Data set: mean nearest-neighbour distance, energy above the bulk and effective electron mass of sheets that contain selenium

The data set covers 6 sheets that contain selenium. Their mean nearest-neighbour distance, energy above the bulk and effective electron mass are computed values, from PBE+D3(BJ) calculations run in the unnamed plane-wave code.

| crystal | form | mean nearest-neighbour distance (Å) | energy above the bulk (J/m²) | electron mass (mₑ) |
|---|---|---|---|---|
| In6Se5S | 2 layers | 2.630 | 0.32 | 0.163 |
| Bi3SbTe3Se3 | single layer | 2.922 | 0.42 | 0.104 |
| GaSe | 3 layers | 2.460 | 0.31 | 0.134 |
| Bi2Se3 | 3 layers | 2.903 | 0.41 | 0.102 |
| Nb2SeS3Br4 | single layer | 2.430 | 0.28 | 0.876 |
| SiSeS | 2 layers | 2.373 | 0.39 | 0.256 |

There is a broad tendency for a higher energy above the bulk to go with a smaller effective electron mass. One counter-example is SiSeS, whose energy above the bulk of 0.39 J/m² is higher than the 0.31 J/m² of GaSe. Even so, its effective electron mass is larger, at 0.256 mₑ compared with 0.134 mₑ. The mean energy above the bulk is 0.33 J/m² for the 3 crystals that contain sulfur and 0.38 J/m² for those that do not.